**Computed elastic constant C44 and shear modulus for crystals of space group R3 that contain tin**

This table gives calculated values, not measured ones: the elastic constant C44 and shear modulus of 18 crystals of space group R3 that contain tin, obtained with SevenNet-0 in SevenNet 0.13.0.

```
crystal,C44 (GPa),shear modulus (GPa)
Si5Sn3,11.8,12
Si4GeSn3,16.0,15
Si14GeSn,23.2,21
GaAuSn2O6,10.8,28
ZnCdGeSnO6,22.9,38
NiSnBi2O6,41.0,39
Cd2GeSnO6,25.5,40
GaInSn2O6,45.5,45
Fe4Si3Sn,45.5,46
GaCuSn2O6,35.6,49
MgZnSn2O6,38.5,51
Sc2SnPbO6,47.9,52
LiSn2BiO6,54.2,53
MgZnGeSnO6,36.2,54
LiGaSn2O6,42.8,54
Al2GeSnO6,48.8,65
Al2SnPbO6,50.0,66
HfCd2SnO6,70.6,67
```

A higher elastic constant C44 tends to go with a higher shear modulus in this table. GaInSn2O6 departs from this tendency: its elastic constant C44 is higher than that of MgZnGeSnO6 (45.5 GPa against 36.2 GPa), yet its shear modulus is lower (45 GPa against 54 GPa). Of all entries, HfCd2SnO6 reaches the highest shear modulus (67 GPa), while Si5Sn3 shows the lowest (12 GPa). Among the 4 crystals that contain silicon, the mean shear modulus is 24 GPa, against 50 GPa for all other entries.